**The mean nearest-neighbour distance, bulk modulus, density and density of states near the Fermi level of crystals of space group Pm-3m**

The following table summarises calculated mean nearest-neighbour distance, bulk modulus, density and density of states near the Fermi level for 13 crystals of space group Pm-3m, obtained with PBE in VASP 6.6.1.

```
crystal   mean nearest-neighbour distance (Å)  bulk modulus (GPa)  density (g/cm³)  DOS within 0.2 eV of the Fermi level (states/eV per atom)
Li3TlTe3                                 3.01                  27            4.620                                                        0.4
La3InC                                   2.84                  56            6.261                                                        0.7
La3PbC                                   2.84                  60            7.331                                                        0.5
Se                                       2.83                  71            5.778                                                        0.5
Yb3SnO                                   2.57                  62           10.122                                                        0.0
Sc3PbC                                   2.47                  97            6.186                                                        0.5
Mg4N                                     2.39                  62            2.150                                                        0.4
YTi3N4                                   2.22                 230            5.493                                                        0.4
Ti3TaC4                                  2.19                 271            7.383                                                        0.2
Ti3GaN4                                  2.14                 246            5.725                                                        0.4
Mn3PdN                                   2.13                 151            7.786                                                        0.7
LiCo3C                                   2.01                 183            6.307                                                        1.0
Co4N                                     2.01                 223            8.047                                                        1.4
```

On the whole, the bulk modulus runs against the mean nearest-neighbour distance, with crystals of larger mean nearest-neighbour distance mostly showing a lower bulk modulus. The trend does not hold for every pair. For Ti3TaC4 the mean nearest-neighbour distance is 2.19 Å, larger than the 2.01 Å of LiCo3C, but the bulk modulus of Ti3TaC4 is 271 GPa, which is higher than the 183 GPa found for LiCo3C.